The table below gives elastic constant C33, elastic constant C12 and elastic constant C13 for 18 crystals of space group P3m1, all calculated with SevenNet-l3i5 using SevenNet.

```
crystal      C33 (GPa)  C12 (GPa)  C13 (GPa)
HgPbTe2           43.0      18.49         19
NaLiAl2S4         54.6      33.67         18
MgSnAs2           67.1      38.75         30
SrAl2GaAs         73.7      40.68         38
Zn4SeS3          118.9      51.25         40
Si7Ge5           143.3      55.45         51
Mg2Mn2Te3Se       73.3      62.57         30
Si2Sn3C3          81.3      87.06         21
MgZnCdO3         264.1     111.05        101
Ce2LuScO6         93.3     121.16         60
HfSi7C8          414.7     123.96         91
InCoAu2Sb         53.2     128.21         59
LaScO3           100.3     129.39         56
Ti3V3Si2C4       325.4     137.62        145
Zr4TaV3C4N4      566.2     163.62        166
TiNb2CN2         396.1     169.05        205
Co2NiRh          402.5     204.55        135
FeW3B8           605.4     249.48        220
```

The highest elastic constant C13 in the table belongs to FeW3B8 (220 GPa), the lowest to NaLiAl2S4 (18 GPa). As a rule, the higher the elastic constant C12, the higher the elastic constant C13, although the trend is not strict.

One case against the trend: for LaScO3 the elastic constant C12 is 129.39 GPa and the elastic constant C13 is 56 GPa, for MgZnCdO3 the elastic constant C12 is 111.05 GPa and the elastic constant C13 is 101 GPa. The higher elastic constant C12 here comes with the lower elastic constant C13. The 5 crystals that contain carbon have a mean elastic constant C13 of 126 GPa. The others average 66 GPa.